**Mean nearest-neighbour distance and effective electron mass of sheets that contain bismuth: calculated values**

For 7 sheets that contain bismuth, the mean nearest-neighbour distance and effective electron mass were calculated with revTPSS using VASP, and the values are given below.

```
crystal     mean nearest-neighbour distance (Å)  electron mass (mₑ)
Ge2Bi2Te5                                 3.007                0.10
GeSnBi4Te8                                3.040                0.10
Ge2Bi2Se5                                 2.829                0.12
AgBiSb2Se6                                2.591                0.13
AgBiAs2Se6                                2.441                0.15
Ge2Bi2S5                                  2.720                0.15
AgBiP2Se6                                 2.334                0.20
```

Where the effective electron mass is larger, the mean nearest-neighbour distance is mostly smaller. An exception is found in Ge2Bi2S5 and AgBiSb2Se6: the effective electron mass of Ge2Bi2S5 is larger (0.15 mₑ against 0.13 mₑ), yet its mean nearest-neighbour distance is larger (2.720 Å against 2.591 Å).